Below are maximum gap near the Fermi level, distance to the site's neighbours and substitution energy of 6 boron-doped crystals, all computed with PBE using VASP 6.6.1.

```
crystal  crystal structure                                                            defect  max. gap near the Fermi level (eV)  mean distance to neighbours (Å)  substitution energy (eV)
Si3GeO8                P-4                                         B-doped, cell of 24 atoms                                4.27                           1.4714                       4.0
Al2GaN3               P3m1                                         B-doped, cell of 48 atoms                                2.95                           1.6812                       0.3
SiC                  I-4m2  B-doped, +1% biaxial strain in the (001) plane, cell of 32 atoms                                0.96                           1.9556                       2.1
Si3GeC4               P3m1                                         B-doped, cell of 32 atoms                                1.75                           1.9665                       1.9
Zn6SeS5               P3m1                                         B-doped, cell of 36 atoms                                1.17                           1.9866                       3.4
SiGe                   R3m                                         B-doped, cell of 32 atoms                                0.33                           2.1283                       0.9
```

The largest distance to the site's neighbours belongs to B-doped SiGe (2.1283 Å), the smallest to B-doped Si3GeO8 (1.4714 Å). A larger distance to the site's neighbours mostly goes with a smaller maximum gap near the Fermi level. One case against the tendency is B-doped Si3GeC4 versus B-doped SiC: distance to the site's neighbours 1.9665 Å against 1.9556 Å, but maximum gap near the Fermi level 1.75 eV against 0.96 eV, so the maximum gap near the Fermi level of B-doped Si3GeC4 is larger. The defects are neutral, and their energies are for atoms exchanged with the pure elements.